## Table of distance to the site's neighbours and density of states near the Fermi level for bismuth-doped crystals

The table lists the distance to the site's neighbours and density of states near the Fermi level of 10 bismuth-doped crystals, calculated with PBEsol in the unnamed plane-wave code.

| crystal | crystal structure | defect | mean distance to neighbours (Å) | DOS within 0.4 eV of the Fermi level (states/eV per atom) |
|---|---|---|---|---|
| Si2GeSn | P-6m2 | Bi-doped, cell of 32 atoms | 2.691 | 0.175 |
| CdSnSb2 | R3m | Bi-doped, cell of 28 atoms | 3.035 | 0.262 |
| ZnSnTeSe | R3m | Bi-doped, cell of 28 atoms | 3.016 | 0.264 |
| Ag | P6_3/mmc | Bi-doped, cell of 48 atoms | 2.957 | 0.270 |
| PtTeSe | Cm | Bi-doped, cell of 27 atoms | 2.751 | 0.353 |
| NiSi | P2_13 | Bi-doped, cell of 32 atoms | 2.791 | 0.353 |
| TaNbSi2C4 | P3m1 | Bi-doped, cell of 32 atoms | 2.303 | 0.356 |
| Ti3Nb2CN4 | Cm | Bi-doped, cell of 30 atoms | 2.321 | 0.383 |
| FeTe2 | Pnnm | Bi-doped, cell of 24 atoms | 2.605 | 0.389 |
| TaNbN | P3m1 | Bi-doped, cell of 27 atoms | 2.559 | 0.484 |

Where the density of states near the Fermi level is higher, the distance to the site's neighbours is mostly smaller. Bi-doped Ag departs from this pattern relative to Bi-doped Si2GeSn. Its density of states near the Fermi level is higher, 0.270 states/eV per atom against 0.175 states/eV per atom, while its distance to the site's neighbours is larger, 2.957 Å against 2.691 Å.